Calculations with LDA in Quantum ESPRESSO 7.5 were carried out for 11 crystals of three elements, and the resulting band gaps are collected in the table. All structures were relaxed with r2SCAN before these calculations were carried out. No calculation is needed for the mean atomic mass, which is fixed by the formula of each crystal.

| crystal | band gap (eV) | mean atomic mass (u) |
|---|---|---|
| B5As2P3 (R3m) | 1.01 | 29.68 |
| Al2SbAs (P-6m2) | 0.00 | 62.66 |
| Zr6AlSn (Pm-3) | 0.00 | 86.63 |
| SrZrO3 (Imma) | 1.21 | 45.37 |
| TaVN2 (P-6m2) | 0.00 | 64.98 |
| GeSnO4 (Pnc2) | 1.36 | 42.56 |
| In3Ru2Pb (Fmmm) | 0.00 | 125.63 |
| CsAuBr3 (I4/mmm) | 0.60 | 113.92 |
| Si2GeC (I-42d) | 0.48 | 35.20 |
| Hg6Sb3As (R-3m) | 0.00 | 164.37 |
| HfSi2O6 (C222) | 4.76 | 36.74 |

Of the crystals listed, 3 contain oxygen. Their mean band gap is 2.44 eV, against 0.26 eV for the remainder. A larger band gap mostly goes together with a lower mean atomic mass in this table. An exception is found for SrZrO3 and Si2GeC: SrZrO3 has the larger band gap of the two (1.21 eV against 0.48 eV), yet its mean atomic mass is higher (45.37 u against 35.20 u). Likewise, for CsAuBr3 and Al2SbAs the band gap is larger for CsAuBr3 (0.60 eV against 0.00 eV), while the mean atomic mass of CsAuBr3 is higher (113.92 u against 62.66 u).